**Table of sheets that contain chlorine: band gap and ionisation energy**

This table covers 7 sheets that contain chlorine. For each, the band gap and ionisation energy were computed with r2SCAN+D3(BJ). GPAW 26.7.0 was used. The crystal structures were relaxed beforehand with PBEsol. This is a different method.

```json
[
  {"crystal": "AgCl", "band gap (eV)": 2.33, "ionisation energy (eV)": 7.112},
  {"crystal": "Mg3Br5Cl", "band gap (eV)": 5.90, "ionisation energy (eV)": 7.725},
  {"crystal": "Mg3Br4Cl2", "band gap (eV)": 6.16, "ionisation energy (eV)": 7.934},
  {"crystal": "Mg3BrCl5", "band gap (eV)": 6.67, "ionisation energy (eV)": 8.259},
  {"crystal": "MgCdCl4", "band gap (eV)": 5.08, "ionisation energy (eV)": 8.294},
  {"crystal": "CaCl2", "band gap (eV)": 6.43, "ionisation energy (eV)": 8.578},
  {"crystal": "MgCl2", "band gap (eV)": 7.11, "ionisation energy (eV)": 8.641}
]
```

On the whole, the band gap is larger in crystals whose ionisation energy is higher. The trend is not without exceptions. MgCdCl4 is an exception. Its ionisation energy is higher than that of Mg3Br4Cl2 (8.294 eV against 7.934 eV). Yet its band gap, 5.08 eV, is smaller than that of Mg3Br4Cl2, 6.16 eV.